We tabulate the volume per atom and shear modulus for 11 crystals of two elements. Every entry was calculated. The method is vdW-DF-cx, and the program is SIESTA 5.4.2.

```
crystal    structure  volume per atom (Å³)  shear modulus (GPa)
ZrO2        fluorite                10.967                  112
ZnO      zinc blende                12.067                   43
HfIr3     Cu3Au type                15.237                  164
Si3Ge          P-4m2                21.302                   57
ScIn3     Cu3Au type                22.484                   26
MgS           P6_3mc                23.416                   18
Si3Sn          P-4m2                23.906                   44
CdS           P6_3mc                24.798                   16
NaBr       rock salt                27.011                   12
YPb3      Cu3Au type                28.312                   12
PbSe            Cmcm                28.644                   15
```

The volume per atom mostly falls as the shear modulus grows. A few crystals may break this pattern. Compare Si3Ge with ZnO. The shear modulus is higher for Si3Ge, at 57 GPa against 43 GPa. The volume per atom of Si3Ge, 21.302 Å³, is nevertheless larger than that of ZnO, 12.067 Å³.